We calculated the Fermi velocity, minimum optical phonon frequency and lattice parameter a of 19 crystals with the antifluorite structure with PBEsol as implemented in VASP 6.6.1, and the table that follows reports the values obtained. The mean atomic mass in the table is not a result of the calculations but follows directly from the chemical formula.

```
crystal  mean atomic mass (u)  mean Fermi velocity (×10⁵ m/s)  min. optical phonon at Γ (cm⁻¹)   a (Å)
In2Bi                   146.2                            5.69                            75.71  7.3676
In2Pb                   145.6                            7.62                            81.38  7.2503
Mg2Cd                    53.7                            9.44                           175.63  6.6608
Li2Pb                    73.7                            6.66                           261.14  6.5664
Zn2Pb                   112.7                           10.52                            97.63  6.5187
Mg2Pd                    51.7                           10.10                           195.92  6.2492
In2Ni                    96.1                            9.78                           140.61  6.1301
Mg2Ni                    35.8                            7.66                           214.20  6.0731
Al2Mo                    50.0                            3.61                           267.02  6.0208
Zn2Au                   109.2                           11.44                           144.30  5.9922
Ga2Pt                   111.5                           10.50                           166.33  5.9202
Ta2Co                   140.3                            3.30                           157.35  5.8693
Al2Ir                    82.1                            8.46                           247.11  5.8478
Pt2P                    140.4                            3.76                           125.79  5.6950
Pt2Si                   139.4                            5.06                           162.97  5.6788
Pd2Si                    80.3                            5.60                           192.65  5.6575
Ni2Si                    48.5                            4.43                           248.47  5.2552
Co2Si                    48.7                            3.06                           243.17  5.2118
Be2B                      9.6                            9.63                           498.49  4.5568
```

Crystals with a higher mean atomic mass tend to have a lower minimum optical phonon frequency, although the trend is not strict. An exception to the trend appears when Li2Pb is compared with Mg2Ni. The mean atomic mass of Li2Pb, 73.7 u, is higher than that of Mg2Ni, 35.8 u, and still its minimum optical phonon frequency is higher, 261.14 cm⁻¹ against 214.20 cm⁻¹.

A second departure from this tendency appears for Al2Ir and Mg2Cd: although Al2Ir has the higher mean atomic mass (82.1 u against 53.7 u), its minimum optical phonon frequency of 247.11 cm⁻¹ is higher than the 175.63 cm⁻¹ found for Mg2Cd. The mean minimum optical phonon frequency amounts to 99.23 cm⁻¹ among the 3 crystals that contain indium and to 212.39 cm⁻¹ among the remaining ones.